Results for crystals of two elements: minimum direct gaps

I've put the minimum direct gaps of 11 crystals of two elements into the table below. The figures come from PBE0+D3(BJ) calculations run in the unnamed code. The crystal structures themselves come from an earlier relaxation with PBEsol. Just to be clear, the mean atomic masses are not computed results but are simply derived from the formulae.

<table>
<tr><th>crystal</th><th>minimum direct gap (eV)</th><th>mean atomic mass (u)</th></tr>
<tr><td>AlN (rock salt)</td><td>7.93</td><td>20</td></tr>
<tr><td>MgH2 (rutile)</td><td>6.52</td><td>9</td></tr>
<tr><td>MgH2 (Pa-3)</td><td>5.24</td><td>9</td></tr>
<tr><td>Nb2O5 (Pmmn)</td><td>5.14</td><td>38</td></tr>
<tr><td>MgH2 (Imma)</td><td>4.78</td><td>9</td></tr>
<tr><td>Nb2O5 (P2/m)</td><td>4.58</td><td>38</td></tr>
<tr><td>Nb2O5 (Cmmm)</td><td>4.27</td><td>38</td></tr>
<tr><td>Nb2O5 (I4/mmm)</td><td>3.10</td><td>38</td></tr>
<tr><td>AgBr (wurtzite)</td><td>3.07</td><td>94</td></tr>
<tr><td>Cu2O (Pn-3m)</td><td>2.85</td><td>48</td></tr>
<tr><td>InAs (wurtzite)</td><td>1.11</td><td>95</td></tr>
</table>

The minimum direct gap is largest for AlN, at 7.93 eV, and smallest for InAs, at 1.11 eV. On the whole, crystals with a higher mean atomic mass have a smaller minimum direct gap, though not without exceptions. There are exceptions, such as AlN compared with MgH2 (Pa-3). The mean atomic mass is higher for AlN, at 20 u rather than 9 u, and yet the minimum direct gap is larger, at 7.93 eV rather than 5.24 eV.